**Fermi velocities of crystals that contain tin**

Calculations with PBE in FLEUR give the Fermi velocities shown here. The set holds 13 crystals that contain tin. The mean atomic mass is not a calculated result. It follows from the formula.

```
crystal             mean Fermi velocity (×10⁵ m/s)  mean atomic mass (u)
Ag3Sn (Cu3Au type)                           11.36                 110.6
AlSn3 (P-6m2)                                10.45                  95.8
SnH (P4_2/mmc)                               10.39                  59.9
Ag2SnBi (P-6m2)                              10.26                 135.9
Li2MgSn (Heusler)                             8.04                  39.2
GaIr2Sn (P-6m2)                               5.23                 143.2
LiNi2Sn (Heusler)                             5.21                  60.8
TaSn (P-3m1)                                  3.77                 149.8
FeRu2Sn (Heusler)                             3.71                  94.2
CoNiSn2 (P4/mmm)                              3.51                  88.8
Mo2GeSn (P3m1)                                3.49                  95.8
Ni3Sn (Cu3Au type)                            1.62                  73.7
EuSnN2 (P3m1)                                 0.86                  74.7
```

No clear link between Fermi velocity and mean atomic mass appears here. A mean Fermi velocity of 3.45 ×10⁵ m/s holds for the 3 crystals that contain nickel. The remaining crystals average 6.76 ×10⁵ m/s.

Fermi velocity spans from 0.86 ×10⁵ m/s for EuSnN2 to 11.36 ×10⁵ m/s for Ag3Sn. So Ag3Sn has the highest Fermi velocity and EuSnN2 the lowest Fermi velocity. A similar Fermi velocity does not mean a similar mean atomic mass. TaSn and FeRu2Sn show this: 3.77 ×10⁵ m/s and 3.71 ×10⁵ m/s, but 149.8 u and 94.2 u.